**Results for crystals of space group Pm-3n, density, density of states near the Fermi level and mean nearest-neighbour distance**

All 7 crystals of space group Pm-3n in the table were run through VASP with optB86b-vdW to obtain their density, density of states near the Fermi level and mean nearest-neighbour distance.

<table>
<tr><th>crystal</th><th>density (g/cm³)</th><th>DOS within 0.2 eV of the Fermi level (states/eV per atom)</th><th>mean nearest-neighbour distance (Å)</th></tr>
<tr><td>Ta</td><td>16.336</td><td>1.001</td><td>2.72</td></tr>
<tr><td>OsMo3</td><td>12.931</td><td>1.047</td><td>2.56</td></tr>
<tr><td>V</td><td>6.321</td><td>1.371</td><td>2.44</td></tr>
<tr><td>V3Sn</td><td>7.548</td><td>1.461</td><td>2.54</td></tr>
<tr><td>Ta3Au</td><td>17.395</td><td>1.474</td><td>2.68</td></tr>
<tr><td>V3Ge</td><td>7.082</td><td>1.476</td><td>2.43</td></tr>
<tr><td>V3Si</td><td>5.882</td><td>1.518</td><td>2.41</td></tr>
</table>

Of all entries, Ta comes out with the largest mean nearest-neighbour distance (2.72 Å) and V3Si with the smallest mean nearest-neighbour distance (2.41 Å). Set side by side, density and mean nearest-neighbour distance mostly move in the same direction, a higher density going with a larger mean nearest-neighbour distance. An exception is Ta3Au against Ta. Its density is higher (17.395 g/cm³ against 16.336 g/cm³), yet its mean nearest-neighbour distance is smaller (2.68 Å against 2.72 Å).